## Calculated density of states near the Fermi level and formation energy of crystals of space group P-6m2 that contain oxygen

In the table that follows, 9 crystals of space group P-6m2 that contain oxygen are listed together with their density of states near the Fermi level and formation energy, as calculated with PBEsol in Quantum ESPRESSO. It should be borne in mind that the mean atomic mass is determined by the chemical formula alone and was not calculated.

\begin{tabular}{lrrr}
\hline
crystal & DOS within 0.2 eV of the Fermi level (states/eV per atom) & formation energy (eV/atom) & mean atomic mass (u) \\
\hline
Li2NbCuO4 & 0.3 & -1.75 & 29 \\
Na2NbCuO4 & 0.2 & -1.65 & 33 \\
Li2NbAgO4 & 0.2 & -1.62 & 35 \\
K2NbCuO4 & 0.2 & -1.62 & 37 \\
MnZnO2 & 0.2 & -1.29 & 38 \\
Ga2CO & 0.1 & -0.40 & 42 \\
Zr2SiO3 & 0.5 & -1.99 & 43 \\
In2NiSnO6 & 0.1 & -1.37 & 50 \\
In2CO & 0.1 & -0.08 & 64 \\
\hline
\end{tabular}

The formation energy tends to be lower where the density of states near the Fermi level is higher. The tendency does not hold for MnZnO2 and In2NiSnO6. Here MnZnO2 has the higher density of states near the Fermi level (0.2 states/eV per atom, against 0.1 states/eV per atom for In2NiSnO6), but its formation energy, -1.29 eV/atom, is higher than the -1.37 eV/atom found for In2NiSnO6. In the series Li2NbCuO4 -1.75 eV/atom, Na2NbCuO4 -1.65 eV/atom, K2NbCuO4 -1.62 eV/atom, in which a single element is replaced by the next one down its group, the formation energy rises at each step.